### Calculated volume per atom and density of crystals that contain beryllium

For 11 crystals that contain beryllium, we calculated the volume per atom and density with PBE, using the unnamed plane-wave code, and the results are collected in the table below. No calculation is needed for the mean atomic mass, which follows from the formula of each crystal.

```
crystal          structure  volume per atom (Å³)  density (g/cm³)  mean atomic mass (u)
BeH2                  P4_1                  9.04            0.676                  3.68
Be2S5                 P3m1                 28.77            1.470                 25.47
CsBe6C3               Cmmm                 17.21            2.152                 22.30
SrBe               WC type                 31.15            2.576                 48.32
BeS              rock salt                 12.40            2.750                 20.54
BeBr2             P4_2/mnm                 29.08            3.214                 56.27
BeRhS3              P6/mmm                 19.48            3.548                 41.62
Be5Te2                R-3m                 16.09            4.426                 42.89
TaBe3Al              Pm-3m                 17.61            4.431                 46.99
ZnBe2Te4S             Pmm2                 25.44            5.106                 78.23
Zn2Be3Cd2Hg3S10         P1                 21.07            5.142                 65.25
```

As a rule, though not without exceptions, a higher mean atomic mass goes along with a larger volume per atom in this set. An exception is TaBe3Al: its mean atomic mass is higher than that of Be2S5 (46.99 u against 25.47 u), yet its volume per atom is smaller (17.61 Å³ against 28.77 Å³).